## Table of Fermi velocity and entropy at 298 K for crystals that contain tantalum

Calculated values of the Fermi velocity and entropy at 298 K for 11 crystals that contain tantalum are collected in the table. The calculations used PBEsol in VASP 6.6.1.

| crystal | mean Fermi velocity (×10⁵ m/s) | entropy at 298 K (J/(K·mol of atoms)) |
|---|---|---|
| TaNb3 (Fm-3m) | 5.4 | 36.9 |
| TaPd2 (Immm) | 5.2 | 36.2 |
| TaAs2 (I4/mmm) | 9.0 | 35.0 |
| TaRuWMo (F-43m) | 4.0 | 34.5 |
| TaAlNi2 (Heusler) | 3.5 | 34.0 |
| TaNi2 (I4/mmm) | 4.2 | 32.9 |
| TaMo2 (Fmmm) | 7.8 | 30.5 |
| TaMo3 (P4/mmm) | 6.9 | 29.4 |
| HfTaCN (P4/mmm) | 9.1 | 21.2 |
| ZrTaCN (P4/mmm) | 8.9 | 19.7 |
| TaVN2 (P-6m2) | 3.0 | 14.2 |

Sorting by entropy at 298 K does not bring the Fermi velocity into any recognisable order for this set. With almost equal entropy at 298 K, 35.0 J/(K·mol of atoms) for TaAs2 and 34.5 J/(K·mol of atoms) for TaRuWMo, the two crystals still differ clearly in Fermi velocity, 9.0 ×10⁵ m/s against 4.0 ×10⁵ m/s. Looking at the Fermi velocity column, the highest value belongs to HfTaCN (9.1 ×10⁵ m/s) and the lowest to TaVN2 (3.0 ×10⁵ m/s).